What follows is a table of mean nearest-neighbour distance and density for 12 crystals that contain titanium, computed with PBE in Quantum ESPRESSO 7.5. Keep in mind that the mean atomic mass is simply worked out from the formula.

\begin{tabular}{lrrrr}
\hline
crystal & structure & mean atomic mass (u) & mean nearest-neighbour distance (Å) & density (g/cm³) \\
\hline
Ti2AlCuO6 & R3 & 28 & 1.91 & 4.65 \\
TiTaAl6 & C2/m & 49 & 2.71 & 5.10 \\
TiO & C2/m & 32 & 2.05 & 4.89 \\
CaTi2PbSO5 & Amm2 & 46 & 2.03 & 5.00 \\
Ti3VSi4Ge4 & Imm2 & 50 & 2.65 & 5.52 \\
TiSnO4 & P-42\_1m & 38 & 1.98 & 5.50 \\
HfTiPb2O6 & P4/mmm & 74 & 2.16 & 9.10 \\
Sr2TiSi2O8 & P4bm & 31 & 1.79 & 3.68 \\
Ti7Al4Ru3 & P4mm & 53 & 2.71 & 5.64 \\
TiGe2 & Cmcm & 64 & 2.63 & 6.53 \\
ZrHfTi6N8 & P2/m & 42 & 2.15 & 6.82 \\
TiTaAl8 & P2/m & 44 & 2.79 & 4.39 \\
\hline
\end{tabular}

Mostly, the crystals with a higher mean atomic mass also show a larger mean nearest-neighbour distance. Not every crystal follows the trend. For HfTiPb2O6 the mean atomic mass is 74 u, higher than the 44 u of TiTaAl8, and still its mean nearest-neighbour distance (2.16 Å) is smaller than that of TiTaAl8 (2.79 Å). Of all entries, TiTaAl8 shows the largest mean nearest-neighbour distance, 2.79 Å, and Sr2TiSi2O8 the smallest, 1.79 Å. PBE usually gives volumes slightly larger than measured, so the densities come out slightly too low.